The table below lists the lattice parameter a and density of 11 crystals with the half-Heusler structure, calculated with SevenNet-0 in SevenNet 0.13.0. The column with the mean atomic mass is derived from the formula, not from the calculated results.

| crystal | mean atomic mass (u) | a (Å) | density (g/cm³) |
|---|---|---|---|
| ErAuSn | 161 | 6.71 | 10.6 |
| MnPtSn | 123 | 6.22 | 10.2 |
| ZrPtGe | 120 | 6.21 | 10.0 |
| MnRhSb | 93 | 6.11 | 8.2 |
| CeSO | 63 | 6.05 | 5.6 |
| NbFeSb | 90 | 5.98 | 8.4 |
| MnNiSb | 78 | 5.92 | 7.5 |
| NbNiSi | 60 | 5.66 | 6.6 |
| CoMoSi | 61 | 5.53 | 7.2 |
| MoSO | 48 | 5.43 | 6.0 |
| NaLiO | 15 | 5.19 | 2.2 |

Where a crystal has a higher mean atomic mass than another, its lattice parameter a is in most cases larger as well. A counterexample is given by NbFeSb and CeSO. Although NbFeSb has the higher mean atomic mass (90 u against 63 u), a smaller lattice parameter a is obtained for it (5.98 Å against 6.05 Å). Of the crystals listed, 3 contain oxygen. Their mean lattice parameter a is 5.56 Å, against 6.04 Å for the remainder. The smallest lattice parameter a is obtained for NaLiO (5.19 Å) and the largest lattice parameter a for ErAuSn (6.71 Å).